The 11 crystals of space group P-4m2 that contain nitrogen in the table were treated with LDA in SIESTA 5.4.2, and their elastic constant C33 and lattice parameter a are given as calculated. The mean atomic mass is not a calculated result but follows directly from the chemical formula.

```
crystal   C33 (GPa)  mean atomic mass (u)  a (Å)
AlBN2        535.84                 16.45   2.78
B2PN         520.92                 16.65   2.87
Ni2NCl       315.72                 41.71   2.87
B2AsN        460.37                 27.64   2.96
Pt2NCl       279.51                109.90   2.98
Pd2NCl       281.96                 65.57   3.00
GaInN2       218.00                 53.14   3.32
LiAgGeN2     172.75                 43.09   3.39
YGaN2        178.30                 46.66   3.44
LiAgSnN2     138.85                 52.31   3.69
LiAgPbN2     123.65                 70.00   3.84
```

Crystals with a higher elastic constant C33 tend to have a smaller lattice parameter a. One departure from this trend concerns B2AsN and Ni2NCl. Although the elastic constant C33 of B2AsN is higher (460.37 GPa versus 315.72 GPa), its lattice parameter a is larger (2.96 Å versus 2.87 Å).